## Crystals of four elements: effective electron mass, formation energy and effective hole mass

For 10 crystals of four elements, the table gives the effective electron mass, formation energy and effective hole mass as calculated with PBEsol in VASP. Mean atomic masses are obtained from the formulas, independently of any calculation.

| crystal | structure | electron mass (mₑ) | formation energy (eV/atom) | hole mass (mₑ) | mean atomic mass (u) |
|---|---|---|---|---|---|
| Hf2SiGeO8 | P2/m | 0.44 | −2.8512 | 1.7 | 48.8 |
| Mg4TeSeS2 | Imma | 0.27 | −1.2006 | 0.3 | 46.0 |
| NaLiCo2O4 | R-3m | 1.28 | −1.4913 | 3.7 | 26.5 |
| MgCd2HgSe4 | Cm | 0.06 | −0.6268 | 0.2 | 95.7 |
| Zr2HfTiO8 | I-42m | 2.89 | −3.4690 | 1.6 | 44.7 |
| Zr2HfTiO8 | Cm | 0.92 | −3.4434 | 3.2 | 44.7 |
| In2CdSe3S | P1 | 0.12 | −0.5466 | 0.3 | 87.3 |
| RbYCdN2 | Ima2 | 0.27 | −0.3081 | 1.7 | 63.0 |
| Sr3Ti2SnO9 | P4/mmm | 0.60 | −2.9491 | 1.1 | 41.4 |
| Ga3InAsP3 | Cm | 0.08 | −0.3124 | 0.2 | 61.5 |

Crystals with a larger effective electron mass mostly have a larger effective hole mass as well. Compare Sr3Ti2SnO9 with RbYCdN2: the effective electron mass is 0.60 mₑ and 0.27 mₑ, so Sr3Ti2SnO9 has the larger effective electron mass. The effective hole mass of Sr3Ti2SnO9 (1.1 mₑ) is nevertheless smaller than that of RbYCdN2 (1.7 mₑ).